Here we turn to 11 crystals that contain lead. Their band gap and density, as calculated with r2SCAN in VASP, are listed in the table that follows.

```
crystal,band gap (eV),density (g/cm³)
PbZrO3 (Amm2),3.1,7.868
Zn2Pb2SbAsP2 (P1),0.0,6.264
Pb7C (Amm2),0.0,9.189
MgHgPb2As4 (I-4),0.0,6.571
Cd5PbSe4S2 (Cm),1.1,5.462
Rb2CuPbBr6 (Fm-3m),0.0,4.655
Pb4Te2SeS (Pmm2),0.7,7.867
Zr2HfPb3Se9 (P3m1),0.4,6.275
GePb3Te4 (P4/mmm),0.8,7.593
LaPbBi2 (P4/mmm),0.0,10.124
Au8GePb3 (P-4m2),0.0,14.824
```

Setting the band gap beside the density, we see no recognizable trend in the values of this table. Of the crystals in the table, Au8GePb3 has the highest density, 14.824 g/cm³, and Rb2CuPbBr6 the lowest, 4.655 g/cm³.